Calculations with LDA in GPAW 26.7.0 provide the maximum atomic spin moment and gap between filled and empty levels of the 10 point defects in crystals that contain oxygen shown in the table below. The structures used here are those obtained from a previous relaxation with r2SCAN.

| crystal | crystal structure | defect | max. spin moment of an atom (μB) | gap between filled and empty levels (eV) |
|---|---|---|---|---|
| Al2O3 | R-3 | N-doped, cell of 40 atoms | 0.265 | 0.821 |
| Rb2MoO4 | C2/m | Cl-doped, cell of 28 atoms | 0.595 | 0.521 |
| SiO2 | P3_221 | Bi-doped, cell of 27 atoms | 0.198 | 0.351 |
| SiGeO4 | Cm | 25% B | 0.252 | 0.192 |
| Ba2ZnGe2O7 | P-42_1m | Sb-doped, cell of 24 atoms | 0.146 | 0.155 |
| SiCO4 | P2_1 | Ga-doped, cell of 24 atoms | 0.287 | 0.135 |
| TiO2 | Pbcn | 25% Ga | 0.243 | 0.017 |
| Zr3TiO8 | I-42m | Bi-doped, cell of 24 atoms | 0.155 | 0.000 |
| CO2 | P4_12_12 | Li interstitial, cell of 25 atoms | 0.163 | 0.000 |
| Li2TaSbO6 | R3 | Hf-doped, cell of 40 atoms | 0.054 | 0.000 |

A larger gap between filled and empty levels is, for the most part, accompanied by a larger maximum atomic spin moment. One departure concerns Bi-doped SiO2 and Ga-doped SiCO4. With a gap between filled and empty levels of 0.351 eV, Bi-doped SiO2 exceeds Ga-doped SiCO4 (0.135 eV), while its maximum atomic spin moment, at 0.198 μB, is smaller than that of Ga-doped SiCO4, at 0.287 μB.